Results for crystals of space group P4/mmm: band gaps

We calculated band gaps for 16 crystals of space group P4/mmm with HSE03 in the unnamed plane-wave code, and the results are collected in the table below. Structural relaxation was done separately and earlier, with PBEsol. The mean atomic mass column is worked out from the formula and is not an output of the calculations.

```
crystal,mean atomic mass (u),band gap (eV)
BaSrTi2O6,41.7,3.1
FeNiPd2,81.8,0.0
Ba2ZrHfO6,64.0,4.6
NaLaTi2O6,35.4,3.2
ScInN2,46.9,1.5
Mg2ZrHfO6,41.4,1.8
Zr2SnPbO6,60.4,2.8
Ca2ZrHfO6,44.6,4.8
Sr2ZrHfO6,54.1,4.8
BaCaHf2O6,63.0,5.0
Cd3BN3,55.7,0.0
La2ScAlO6,44.6,4.1
Ca2TiSnO6,34.3,3.2
Mn3BN3,31.1,0.0
Ru2SnPb3O9,72.4,0.0
BaCaZr2O6,45.6,4.6
```

Knowing the mean atomic mass of a crystal here tells you little about its band gap. If we split the table, the 12 crystals that contain oxygen come to 3.5 eV on average for band gap, and the remaining ones to 0.4 eV.